**Table of density of states near the Fermi level and mean nearest-neighbour distance for films with (100) faces that contain germanium**

We use GPAW 26.7.0 to calculate, with PBEsol, the density of states near the Fermi level and mean nearest-neighbour distance of 7 films with (100) faces that contain germanium. The table collects the results.

```
crystal,crystal structure,film,DOS within 0.2 eV of the Fermi level (states/eV per atom),mean nearest-neighbour distance (Å)
NiGe(100),Pnma,7.9 Å,0.562,2.349
Pt2SiGe(100),Pmn2_1,5.5 Å,0.434,2.411
WSiGe(100),I4mm,6.5 Å,0.732,2.576
Hf3Ge2(100),P4/mbm,14.2 Å,0.805,2.688
CaNi2Ge2(100),I4/mmm,8.1 Å,0.572,2.434
LaNi2Ge2(100),I4/mmm,8.3 Å,0.651,2.452
HfMnAl2Ge2(100),–,"8 Å, Hf at the surface",0.517,2.471
```

Crystals with a larger mean nearest-neighbour distance mostly have a higher density of states near the Fermi level as well. Compare HfMnAl2Ge2(100) and CaNi2Ge2(100). The mean nearest-neighbour distance of HfMnAl2Ge2(100) is larger, 2.471 Å against 2.434 Å, but its density of states near the Fermi level is lower: 0.517 states/eV per atom against 0.572 states/eV per atom. We find the highest density of states near the Fermi level for Hf3Ge2(100), at 0.805 states/eV per atom, and the lowest density of states near the Fermi level for Pt2SiGe(100), at 0.434 states/eV per atom.